For 6 crystals of space group P4/mmm that contain palladium, the Fermi velocity and maximum atomic spin moment listed here were calculated with r2SCAN, using VASP 6.6.1. The crystal structures had been relaxed with PBEsol before these calculations. The mean atomic mass in the table is not a result of the calculations but follows from the formula.

| crystal | mean Fermi velocity (×10⁵ m/s) | max. spin moment of an atom (μB) | mean atomic mass (u) |
|---|---|---|---|
| CoPd3 | 3.709 | 2.28 | 94.55 |
| Co2NiPd | 3.839 | 2.01 | 70.74 |
| FeCo2Pd | 4.088 | 3.07 | 70.03 |
| CoPd | 4.396 | 2.12 | 82.68 |
| Fe2PdPt | 4.718 | 3.19 | 103.30 |
| Mn2CoPd | 5.108 | 3.67 | 68.81 |

With 5.108 ×10⁵ m/s, Mn2CoPd has the highest Fermi velocity in the table, and CoPd3 has the lowest, at 3.709 ×10⁵ m/s. Crystals with a larger maximum atomic spin moment mostly have a higher Fermi velocity as well. One exception is CoPd3: its maximum atomic spin moment is larger than that of Co2NiPd (2.28 μB against 2.01 μB), yet its Fermi velocity, 3.709 ×10⁵ m/s, is lower than that of Co2NiPd, 3.839 ×10⁵ m/s.